# Bulk moduli of crystals of two elements

Below are the bulk moduli of 9 crystals of two elements. The values are results of r2SCAN calculations carried out with the unnamed plane-wave code. The mean atomic mass is not a result of the calculations. It follows directly from the chemical formula.

```
crystal         mean atomic mass (u)  bulk modulus (GPa)
RuIr (R-3m)                   146.64                 358
Mo3Os (Pm-3n)                 119.52                 304
CoSn2 (I4/mcm)                 98.78                 116
TaGa3 (I4/mmm)                 97.53                 143
SiRh (P2_13)                   65.50                 246
Zn8Cu5 (I-43m)                 64.67                 125
CrGe (P2_13)                   62.31                 132
ZnF2 (rutile)                  34.46                 116
BeF2 (P3_121)                  15.67                  24
```

Of all crystals in the table, RuIr has the highest bulk modulus, at 358 GPa. BeF2 has the lowest, at 24 GPa. For most crystals in the table, a higher bulk modulus corresponds to a higher mean atomic mass. This does not hold for CrGe and CoSn2: CrGe has the higher bulk modulus of the two, 132 GPa compared with 116 GPa, while its mean atomic mass of 62.31 u is lower than the 98.78 u of CoSn2.